The table lists the elastic constant C13 and minimum optical phonon frequency of 7 crystals that contain nitrogen, calculated with MACE-MPA-0 in MACE.

\begin{tabular}{lrr}
\hline
crystal & C13 (GPa) & min. optical phonon at Γ (cm⁻¹) \\
\hline
TiMoN (R3m) & 151.04 & 129.53 \\
ZrHfNO (R3m) & 165.85 & 106.69 \\
YScN2 (I4\_1/amd) & 98.24 & 73.87 \\
Zr3Hf2N5 (I4/mmm) & 146.53 & 72.52 \\
HfTiN2 (P3m1) & 176.43 & 66.35 \\
ZrHf3Nb2N6 (P-3m1) & 216.92 & 62.72 \\
RbMnCuN2 (P-4m2) & 16.28 & 44.38 \\
\hline
\end{tabular}

RbMnCuN2 marks the lower end of the minimum optical phonon frequency values with 44.38 cm⁻¹, and TiMoN the upper end with 129.53 cm⁻¹. We find no clear link between the minimum optical phonon frequency and the elastic constant C13 in this set.